Calculated volumes per atom of crystals of two elements

The table lists the volumes per atom of 10 crystals of two elements, calculated with AM05 in VASP 6.6.1. The mean atomic mass needs no calculation of the crystal. The formula gives it.

```
crystal,volume per atom (Å³),mean atomic mass (u)
CO2 (I-42d),7.71,14.7
RhO2 (fluorite),9.47,45.0
CuPt (P4/nmm),13.17,129.3
TiO (P4/mmm),15.97,31.9
BaO2 (I4/mmm),16.69,56.4
ScGe (Cmcm),18.59,58.8
In2Au (antifluorite),23.48,142.2
TlCl (rock salt),33.37,119.9
PbTe (rock salt),33.81,167.4
MgTe (wurtzite),33.82,76.0
```

MgTe has the largest volume per atom in the table, 33.82 Å³. CO2 has the smallest volume per atom, 7.71 Å³. As a tendency, the volume per atom is larger where the mean atomic mass is higher. Compare CuPt and ScGe: CuPt has the higher mean atomic mass (129.3 u, 58.8 u), but the smaller volume per atom (13.17 Å³, 18.59 Å³). Another exception follows from In2Au and MgTe. Although In2Au has a higher mean atomic mass (142.2 u, against 76.0 u for MgTe), its volume per atom is smaller: 23.48 Å³ against 33.82 Å³. The 4 crystals that contain oxygen have a mean volume per atom of 12.46 Å³, the others one of 26.04 Å³.